The table gives surface energy and mean nearest-neighbour distance for 8 films with (111) faces, calculated with PET-MAD-S 1.6+D3(BJ) in UPET 0.3.1.

| crystal | crystal structure | film | surface energy (J/m²) | mean nearest-neighbour distance (Å) |
|---|---|---|---|---|
| Ag2O(111) | Pn-3m | 10.9 Å | 0.83 | 2.05 |
| Li2Te(111) | antifluorite | 14.9 Å | 0.39 | 2.76 |
| CaCl2(111) | fluorite | 7.6 Å | 0.32 | 2.89 |
| Mg2Ge(111) | antifluorite | 14.8 Å | 0.87 | 2.72 |
| SrF2(111) | fluorite | 16.9 Å | 0.55 | 2.49 |
| Cs2SnBr6(111) | Fm-3m | 12.5 Å | 0.15 | 2.88 |
| Cs2SnI6(111) | Fm-3m | 13.3 Å | 0.14 | 3.12 |
| Li2S(111) | antifluorite | 6.6 Å | 0.59 | 2.41 |

The largest mean nearest-neighbour distance is that of Cs2SnI6(111), at 3.12 Å, and the smallest is that of Ag2O(111), at 2.05 Å. A higher surface energy tends to go with a smaller mean nearest-neighbour distance, with some exceptions. The tendency fails for Mg2Ge(111) and Li2S(111): surface energy 0.87 J/m² against 0.59 J/m², mean nearest-neighbour distance 2.72 Å against 2.41 Å. The crystal with the higher surface energy, Mg2Ge(111), has the larger mean nearest-neighbour distance.